Fermi velocity, mean nearest-neighbour distance and density computed for crystals that contain zinc

For 18 crystals that contain zinc, Fermi velocity, mean nearest-neighbour distance and density were calculated with LDA using CP2K and are tabulated below.

```
crystal             mean Fermi velocity (×10⁵ m/s)  mean nearest-neighbour distance (Å)  density (g/cm³)
ZnCuO2 (P4mm)                                5.388                                1.939             6.00
ZnTe2C (R3m)                                 4.469                                2.208             6.57
ZnNi (CsCl type)                             4.967                                2.438             9.24
ZnNi2Ge (Heusler)                            6.567                                2.454             9.32
ZnCdSeS (Amm2)                               4.587                                2.526             6.09
ZnSe2 (CdI2 type)                            7.083                                2.553             6.50
MnZn3 (Cu3Au type)                           5.074                                2.613             8.26
ZrZnCu2 (Heusler)                            5.719                                2.629             8.42
ZnGeSe2 (R-3m)                               6.234                                2.662             6.32
ZnAg (CsCl type)                            14.947                                2.677             9.74
Zn2TeSe (R-3m)                               6.336                                2.680             6.97
ZnAg (WC type)                              11.736                                2.697             9.59
ZnPbSeS (P4/mmm)                             7.671                                2.757             7.42
Ti3Zn (Cu3Au type)                           2.163                                2.770             5.77
ZnCdTe2 (R-3m)                               6.049                                2.868             7.35
ZnPbTe2 (R-3m)                               6.723                                2.929             8.16
Zn2HgPb (F-43m)                             11.358                                2.985            10.92
ZnPbBi2 (P4/mmm)                            10.356                                3.179            10.95
```

The Fermi velocity ranges from 2.163 ×10⁵ m/s for Ti3Zn to 14.947 ×10⁵ m/s for ZnAg (CsCl type). Fermi velocity and density tend to rise together. Compared with ZnNi, ZnSe2 has the higher Fermi velocity (7.083 ×10⁵ m/s against 4.967 ×10⁵ m/s), yet its density of 6.50 g/cm³ is lower than the 9.24 g/cm³ of ZnNi. Another exception: ZnCuO2 exceeds ZnTe2C in Fermi velocity (5.388 ×10⁵ m/s against 4.469 ×10⁵ m/s), while its density of 6.00 g/cm³ is lower than the 6.57 g/cm³ of ZnTe2C.